For 12 crystals of space group P4/mmm, the table gives the formation energy, density and mean nearest-neighbour distance as calculated in CP2K at the PBE level. The mean atomic mass was obtained from the formula and is not an output of the runs.

| crystal | formation energy (eV/atom) | mean atomic mass (u) | density (g/cm³) | mean nearest-neighbour distance (Å) |
|---|---|---|---|---|
| LaGaBi2Br3 | -0.65 | 123.76 | 5.82 | 3.02 |
| NbAlMo2 | -0.06 | 77.95 | 7.89 | 2.72 |
| Cs2PdBr4 | -1.34 | 98.84 | 3.59 | 2.87 |
| Cd7Pb | 0.03 | 124.26 | 8.42 | 3.19 |
| ZrPbSeO2 | -1.85 | 81.88 | 6.98 | 2.41 |
| BaCaO2 | -2.53 | 52.35 | 4.59 | 2.66 |
| Cd7Si | 0.14 | 101.87 | 7.56 | 3.13 |
| NbAlSn2O6 | -2.00 | 45.33 | 6.08 | 2.09 |
| MgCdO2 | -1.63 | 42.18 | 5.74 | 2.30 |
| LuYAl2O6 | -3.12 | 41.38 | 6.80 | 2.00 |
| BaPd2Bi2 | -0.42 | 153.63 | 8.74 | 3.03 |
| Nb3Co12Mo | -0.08 | 67.62 | 9.41 | 2.54 |

The mean nearest-neighbour distance ranges from 2.00 Å for LuYAl2O6 to 3.19 Å for Cd7Pb. Crystals with a higher mean atomic mass mostly have a larger mean nearest-neighbour distance as well. ZrPbSeO2 and BaCaO2 run counter to this tendency. The mean atomic mass of ZrPbSeO2 (81.88 u) exceeds that of BaCaO2 (52.35 u), whereas the mean nearest-neighbour distance of ZrPbSeO2 (2.41 Å) is smaller than that of BaCaO2 (2.66 Å).